The net spin moment per atom, volume per atom and density of crystals of space group P4/mmm

Using VASP 6.6.1 with r2SCAN, the net spin moment per atom, volume per atom and density were calculated for 9 crystals of space group P4/mmm, and the table below gives the values. No calculation is needed for the mean atomic mass, which is given by the formula.

```
crystal     net moment per atom (μB)  volume per atom (Å³)  density (g/cm³)  mean atomic mass (u)
CoPt                             1.2                 13.37             15.8                 127.0
MnFe2CoPt2                       2.1                 13.47             12.7                 102.6
CoNi6Pd                          0.8                 11.19              9.6                  64.7
Mn4Ga5Ni                         1.1                 13.25              7.9                  62.7
Ba2TiVO6                         0.1                 12.49              6.2                  46.9
TiAl2Co3                         0.2                 11.98              6.4                  46.4
Sr2TiRuO6                        0.2                 12.10              5.8                  42.0
LaAl2FeO6                        0.5                 10.11              5.7                  34.5
Ca2TiVO6                         0.1                 11.17              4.1                  27.5
```

A tendency can be seen for the mean atomic mass to be higher in crystals whose volume per atom is larger. Compared with CoNi6Pd, Ba2TiVO6 has the larger volume per atom (12.49 Å³ against 11.19 Å³). Even so, its mean atomic mass is lower: 46.9 u against 64.7 u. Close in volume per atom (13.37 Å³ and 13.25 Å³), the crystals CoPt and Mn4Ga5Ni are far apart in mean atomic mass, at 127.0 u and 62.7 u. At one end of the range lies MnFe2CoPt2, with a volume per atom of 13.47 Å³. At the other lies LaAl2FeO6, with 10.11 Å³. The 4 crystals that contain oxygen have a mean volume per atom of 11.47 Å³, the others one of 12.65 Å³. These calculations leave open whether each crystal can be made. Several may exist only on paper.